Crystals of three elements compared by elastic constant C13, elastic constant C12 and effective electron mass

For 8 crystals of three elements, the table gives elastic constant C13, elastic constant C12 and effective electron mass. Everything in it was computed with PBE in the unnamed code.

```
crystal           C13 (GPa)  C12 (GPa)  electron mass (mₑ)
Li3SI (R3)               16         13                0.35
LiBiTe2 (R-3m)           18         19                0.16
GaPO4 (I-4)              23         -8                0.57
Ag3Br2Cl (P-3m1)         35         35                0.21
Al3GaS6 (R3)             50         69                0.72
Si4GeC5 (P3m1)           50         96                0.37
ScAlP2 (P3m1)            55         50                0.88
Sc2AlN3 (R3)            122        159                0.77
```

- At the top end for effective electron mass is ScAlP2 with 0.88 mₑ. At the bottom is LiBiTe2 with 0.16 mₑ.
- Broadly, the crystals with a larger effective electron mass are the ones with a higher elastic constant C13, though there are exceptions.
- Li3SI doesn't fit that tendency. Its effective electron mass is larger than that of LiBiTe2 (0.35 mₑ against 0.16 mₑ), yet its elastic constant C13 is lower (16 GPa against 18 GPa).
- The mean effective electron mass is 0.79 mₑ among the 3 crystals that contain aluminium and 0.33 mₑ among the remaining ones.